**Density and mean nearest-neighbour distance of crystals that contain copper**

The following table gives calculated density and mean nearest-neighbour distance for 14 crystals that contain copper. The calculations used PBEsol and were carried out with VASP.

```
crystal,structure,density (g/cm³),mean nearest-neighbour distance (Å)
CuAg5Bi2,Pm,11.1,2.8225
CuAu2Sn,P4mm,13.8,2.6517
In3Ni2Cu,Cmmm,8.5,2.6027
ZnNiCuAu,F-43m,12.2,2.5698
Cu6AgPt,P-6m2,11.4,2.5625
Al2Cu2Rh,R3m,7.1,2.5417
Al4Ni3Cu,P4/mmm,6.0,2.4822
ZrNi4Cu,F-43m,8.8,2.4705
Al4Cu3,C2/m,4.8,2.4406
ZnCdCu4Sn2S8,P-42m,4.8,2.3178
Cu2AuAsS4,P-42m,5.7,2.2928
Cu6TeSeS4,P3m1,5.4,2.2430
Cu2BrN,P-6m2,5.8,2.0119
NaCu7O4,P2/m,5.5,1.8595
```

Across the table, the mean nearest-neighbour distance mostly rises with the density, though not in every case. One case that departs from this is Cu2BrN, whose density of 5.8 g/cm³ exceeds the 4.8 g/cm³ of Al4Cu3, while its mean nearest-neighbour distance of 2.0119 Å is smaller than the 2.4406 Å of Al4Cu3. Of the crystals listed, CuAg5Bi2 has the largest mean nearest-neighbour distance (2.8225 Å) and NaCu7O4 the smallest (1.8595 Å).